Results for crystals of space group Amm2 that contain chlorine: formation energy and band gap

This table lists the formation energy and band gap of 14 crystals of space group Amm2 that contain chlorine, calculated with PBEsol in GPAW.

```
crystal       formation energy (eV/atom)  band gap (eV)
Rb2CaSnBrCl5                      −1.830          2.419
NaCuCl2                           −1.021          0.677
GeSnSbCl                          −0.164          0.000
LiAuCl2                           −0.794          0.000
Ag2BrCl                           −0.373          0.254
Cs2BaSnBr5Cl                      −1.752          1.860
K2PdBr3Cl                         −1.326          1.159
Cs2CdSnBr5Cl                      −1.396          0.467
NaLiCl2                           −1.793          4.866
NaAgCl2                           −1.097          1.522
Cs2HgGeCl6                        −1.353          0.000
Au2BrCl                            0.057          0.000
KAuCl2                            −0.858          0.000
SnPbSb2Cl2O4                      −1.328          1.568
```

There is a general tendency here: the formation energy is mostly lower where the band gap is larger. NaCuCl2 and Cs2HgGeCl6 go against the trend. With 0.677 eV against 0.000 eV, NaCuCl2 has the larger band gap, yet its formation energy of −1.021 eV/atom is higher than the −1.353 eV/atom of Cs2HgGeCl6.

Keep in mind that PBEsol usually gives band gaps below the measured ones.